**Minimum direct gap and lattice parameter a across crystals of the CdI2 type**

Calculations with HSE06+D3(BJ) in the unnamed code supplied the minimum direct gap and lattice parameter a for the 6 crystals of the CdI2 type listed here. The mean atomic mass in the table is not a result of the calculations. It follows directly from the chemical formula.

\begin{tabular}{lrrr}
\hline
crystal & mean atomic mass (u) & minimum direct gap (eV) & a (Å) \\
\hline
SiS2 & 30.74 & 2.89 & 3.24 \\
NiO2 & 30.23 & 2.91 & 2.75 \\
SnO2 & 50.24 & 3.86 & 3.17 \\
GeO2 & 34.88 & 5.51 & 2.85 \\
HfO2 & 70.16 & 6.60 & 3.22 \\
SiO2 & 20.03 & 8.91 & 2.66 \\
\hline
\end{tabular}

There is a general tendency for the lattice parameter a to be larger where the mean atomic mass is higher. The trend fails for SnO2 against SiS2: SnO2 leads in mean atomic mass (50.24 u against 30.74 u), but its lattice parameter a is smaller (3.17 Å against 3.24 Å). Replacing one element by its heavier neighbours in the same group raises the lattice parameter a each time: SiO2 2.66 Å, GeO2 2.85 Å, SnO2 3.17 Å.